## Formation energy and volume per atom of crystals of three elements

Here I have collected formation energy and volume per atom for 20 crystals of three elements. All values were calculated with PBEsol, using VASP 6.6.1.

```
crystal	formation energy (eV/atom)	volume per atom (Å³)
MgWO4 (Cmcm)	-2.4303	13.3
CdP2O6 (C2/m)	-1.7922	10.1
Hf3Nb5N8 (Pmm2)	-1.5712	10.7
Na2NiO2 (Immm)	-1.2324	12.2
ZrTiSe4 (Cmmm)	-1.0815	23.9
Al2CoPt (P2_1)	-0.7288	13.2
BaInAs (P6_3/mmc)	-0.6182	30.6
Sc6FeSb2 (P-62m)	-0.6172	21.1
NiPdSi (P6_3/mmc)	-0.5702	12.2
TiPtGe2 (Pmn2_1)	-0.5428	16.2
Ni3Ru2Si10 (Immm)	-0.4571	13.7
MgCu2Se2 (P-4m2)	-0.4528	19.2
V2Si3Ge (Amm2)	-0.4279	13.0
CoNiB2 (Pmn2_1)	-0.3941	7.7
SrAs2S6 (P-31m)	-0.3399	23.1
ZrIn3N4 (Pm-3m)	-0.2425	12.7
CoCuSn2 (P-6m2)	-0.0716	17.3
In4Sb3As (Cmmm)	0.0830	25.0
RuMoN2 (R-3m)	0.1479	9.6
GaBiH6 (Fm-3m)	0.3367	13.9
```

The volume per atom is largest for BaInAs, with 30.6 Å³, and smallest for CoNiB2, with 7.7 Å³. Across these crystals, the volume per atom does not follow the formation energy in any obvious way. The 3 crystals that contain arsenic have a mean volume per atom of 26.2 Å³, the others one of 14.1 Å³.